Below are 14 films that contain oxygen with their surface energy and ionisation energy, as calculated using Quantum ESPRESSO 7.5 with PBE.

```
crystal           crystal structure    film  surface energy (J/m²)  ionisation energy (eV)
AgReO4(001)                  I4_1/a   8.7 Å                  0.155                    7.50
Rb2O(10-11)                    R-3m  10.9 Å                  0.162                    1.78
V2Tl4O7(10-10)                P-3m1   5.3 Å                  0.183                    5.80
VPO4(100)                       I-4   5.2 Å                  0.297                    5.64
LiMnAsO4(100)                   I-4  12.4 Å                  0.518                    6.09
ZnCdO2(010)                  Pmc2_1   6.1 Å                  0.673                    5.84
GeSnO4(010)                    Cmmm   6.6 Å                  0.785                    7.66
Li2NbBiO6(11-20)                R-3   7.9 Å                  0.908                    7.03
Sr2HfSnO6(100)                 I4/m   5.8 Å                  0.951                    5.35
SrZrO3(001)                    Pnma   5.8 Å                  0.977                    5.33
TaAlO4(110)                  I4_1md   6.9 Å                  1.036                    7.96
ScGaO3(11-20)                   R-3  10.4 Å                  1.240                    6.55
TiSiO4(100)                  Pmn2_1   7.1 Å                  1.590                    5.89
LiAlO2(11-20)                  R-3m  12.7 Å                  1.956                    5.83
```

Across these crystals, surface energy shows no clear dependence on ionisation energy.